**Computed values of minimum optical phonon frequency, elastic constant C33 and Debye temperature for crystals that contain oxygen**

For 7 crystals that contain oxygen, the minimum optical phonon frequency, elastic constant C33 and Debye temperature were calculated with PBE in GPAW, and the results are collected in the following table.

```
crystal            min. optical phonon at Γ (cm⁻¹)  C33 (GPa)  elastic Debye temperature (K)
MoGePbO6 (P312)                              -98.2      100.0                            333
ZrPbSeO2 (P4/mmm)                           -169.3      132.2                            331
K2Si2Pb2O7 (P-3)                              48.2       57.1                            268
ZnO (wurtzite)                                91.2      200.9                            398
ZrO2 (P4_2/nmc)                               75.5      253.0                            423
MgSiO3 (R3c)                                 269.6      360.1                            958
CdMoSnO6 (P312)                              -33.8      105.8                            331
```

Of all entries, the minimum optical phonon frequency of MgSiO3 is the highest, with 269.6 cm⁻¹. The minimum optical phonon frequency of ZrPbSeO2 is the lowest, with -169.3 cm⁻¹. Crystals with a higher minimum optical phonon frequency tend to have a higher Debye temperature as well. Comparison of K2Si2Pb2O7 with MoGePbO6 shows a departure from this pattern. The minimum optical phonon frequency of K2Si2Pb2O7 is higher (48.2 cm⁻¹ compared with -98.2 cm⁻¹), whereas its Debye temperature is lower (268 K compared with 333 K).

A negative entry in the table of phonon frequencies is to be read as an imaginary frequency. Where one occurs, the structure is not stable in this form.